**Table of crystals of the CsCl type with maximum instantaneous d-shell moment, maximum lasting d-shell moment and Sommerfeld coefficient**

I computed maximum instantaneous d-shell moment, maximum lasting d-shell moment and Sommerfeld coefficient for 15 crystals of the CsCl type with PBEsol+DMFT, using w2dynamics. The results are in the table. All structures had been relaxed with r2SCAN first. The calculations assume a paramagnet at 600 K.

```json
[
  {"crystal": "TiIr", "max. instantaneous moment of a d shell (μB)": 1.6, "max. lasting moment of a d shell (μB)": 0.2, "Sommerfeld coefficient γ (mJ/(K²·mol of atoms))": 4.70},
  {"crystal": "GaRh", "max. instantaneous moment of a d shell (μB)": 1.2, "max. lasting moment of a d shell (μB)": 0.1, "Sommerfeld coefficient γ (mJ/(K²·mol of atoms))": 0.82},
  {"crystal": "TiRu", "max. instantaneous moment of a d shell (μB)": 1.6, "max. lasting moment of a d shell (μB)": 0.0, "Sommerfeld coefficient γ (mJ/(K²·mol of atoms))": 0.66},
  {"crystal": "CoMo", "max. instantaneous moment of a d shell (μB)": 1.8, "max. lasting moment of a d shell (μB)": 1.0, "Sommerfeld coefficient γ (mJ/(K²·mol of atoms))": 13.95},
  {"crystal": "MnSi", "max. instantaneous moment of a d shell (μB)": 1.8, "max. lasting moment of a d shell (μB)": 0.4, "Sommerfeld coefficient γ (mJ/(K²·mol of atoms))": 3.12},
  {"crystal": "ZrCo", "max. instantaneous moment of a d shell (μB)": 1.5, "max. lasting moment of a d shell (μB)": 0.6, "Sommerfeld coefficient γ (mJ/(K²·mol of atoms))": 4.94},
  {"crystal": "VRh", "max. instantaneous moment of a d shell (μB)": 2.2, "max. lasting moment of a d shell (μB)": 1.2, "Sommerfeld coefficient γ (mJ/(K²·mol of atoms))": 13.98},
  {"crystal": "TiTa", "max. instantaneous moment of a d shell (μB)": 1.6, "max. lasting moment of a d shell (μB)": 0.3, "Sommerfeld coefficient γ (mJ/(K²·mol of atoms))": 6.03},
  {"crystal": "TiAu", "max. instantaneous moment of a d shell (μB)": 1.8, "max. lasting moment of a d shell (μB)": 0.6, "Sommerfeld coefficient γ (mJ/(K²·mol of atoms))": 7.00},
  {"crystal": "NiPt", "max. instantaneous moment of a d shell (μB)": 1.1, "max. lasting moment of a d shell (μB)": 0.3, "Sommerfeld coefficient γ (mJ/(K²·mol of atoms))": 7.58},
  {"crystal": "VCu", "max. instantaneous moment of a d shell (μB)": 2.3, "max. lasting moment of a d shell (μB)": 1.2, "Sommerfeld coefficient γ (mJ/(K²·mol of atoms))": 3.89},
  {"crystal": "CoSi", "max. instantaneous moment of a d shell (μB)": 1.3, "max. lasting moment of a d shell (μB)": 0.3, "Sommerfeld coefficient γ (mJ/(K²·mol of atoms))": 3.34},
  {"crystal": "NiGe", "max. instantaneous moment of a d shell (μB)": 1.0, "max. lasting moment of a d shell (μB)": 0.0, "Sommerfeld coefficient γ (mJ/(K²·mol of atoms))": 1.29},
  {"crystal": "TaPd", "max. instantaneous moment of a d shell (μB)": 0.8, "max. lasting moment of a d shell (μB)": 0.0, "Sommerfeld coefficient γ (mJ/(K²·mol of atoms))": 2.82},
  {"crystal": "TaV", "max. instantaneous moment of a d shell (μB)": 1.9, "max. lasting moment of a d shell (μB)": 0.5, "Sommerfeld coefficient γ (mJ/(K²·mol of atoms))": 5.13}
]
```

Crystals that contain vanadium (3 of them) show a mean maximum lasting d-shell moment of 1.0 μB. The others show 0.3 μB. Where the maximum lasting d-shell moment is larger, the maximum instantaneous d-shell moment is mostly larger as well. One exception: NiPt has a larger maximum lasting d-shell moment than TiRu, 0.3 μB against 0.0 μB, but its maximum instantaneous d-shell moment is smaller, 1.1 μB against 1.6 μB.